**Crystals of space group P4mm that contain oxygen: minimum optical phonon frequency, minimum direct gap and lattice parameter a**

For 8 crystals of space group P4mm that contain oxygen, the minimum optical phonon frequency, minimum direct gap and lattice parameter a were calculated with PBE. The calculations were run in SIESTA 5.4.2, and the results are collected in the table below.

```
crystal,min. optical phonon at Γ (cm⁻¹),minimum direct gap (eV),a (Å)
LiNbO3,148,2.54,3.92
RbNbO3,103,2.48,3.86
CaZrO3,76,3.92,4.06
KNbSO2,90,1.63,3.86
KNbO3,-149,2.33,4.01
SrTiO3,-65,2.34,3.93
BaTiO3,-137,2.31,4.00
ZrTiSn2O6,-29,2.14,3.96
```

The minimum optical phonon frequency ranges from −149 cm⁻¹ for KNbO3 to 148 cm⁻¹ for LiNbO3. The table shows a tendency for the lattice parameter a to decrease as the minimum optical phonon frequency increases. The tendency does not hold for CaZrO3 and SrTiO3: CaZrO3 has the higher minimum optical phonon frequency, 76 cm⁻¹ against −65 cm⁻¹, but a larger lattice parameter a, 4.06 Å against 3.93 Å. A mean minimum optical phonon frequency of −77 cm⁻¹ is found for the 3 crystals that contain titanium. The rest of the table gives a mean of 54 cm⁻¹. Imaginary phonon frequencies appear in the table with a minus sign. A structure with such a mode is not stable in its present form.